Here are 7 crystals of space group R-3m. The refractive index, static permittivity and mean nearest-neighbour distance in each row come from PBEsol calculations run in VASP.

```json
[
  {"crystal": "NaAgF2", "long-wavelength refractive index": 1.7, "static relative permittivity": 9.41, "mean nearest-neighbour distance (Å)": 2.3278},
  {"crystal": "B6O", "long-wavelength refractive index": 2.4, "static relative permittivity": 6.44, "mean nearest-neighbour distance (Å)": 1.5746},
  {"crystal": "Li9PN2", "long-wavelength refractive index": 2.4, "static relative permittivity": 12.95, "mean nearest-neighbour distance (Å)": 1.9955},
  {"crystal": "ScAgO2", "long-wavelength refractive index": 2.5, "static relative permittivity": 13.30, "mean nearest-neighbour distance (Å)": 2.0642},
  {"crystal": "CsYTe2", "long-wavelength refractive index": 2.6, "static relative permittivity": 13.29, "mean nearest-neighbour distance (Å)": 3.2437},
  {"crystal": "MgCdS2", "long-wavelength refractive index": 2.6, "static relative permittivity": 21.37, "mean nearest-neighbour distance (Å)": 2.6309},
  {"crystal": "Mg2ZnCdS4", "long-wavelength refractive index": 2.7, "static relative permittivity": 26.48, "mean nearest-neighbour distance (Å)": 2.5821}
]
```

- The mean nearest-neighbour distance ranges from 1.5746 Å for B6O up to 3.2437 Å for CsYTe2.
- Crystals with a higher refractive index mostly have a larger mean nearest-neighbour distance too.
- Compare B6O and NaAgF2. The refractive index of B6O is higher, 2.4 against 1.7, but its mean nearest-neighbour distance is smaller: 1.5746 Å against 2.3278 Å.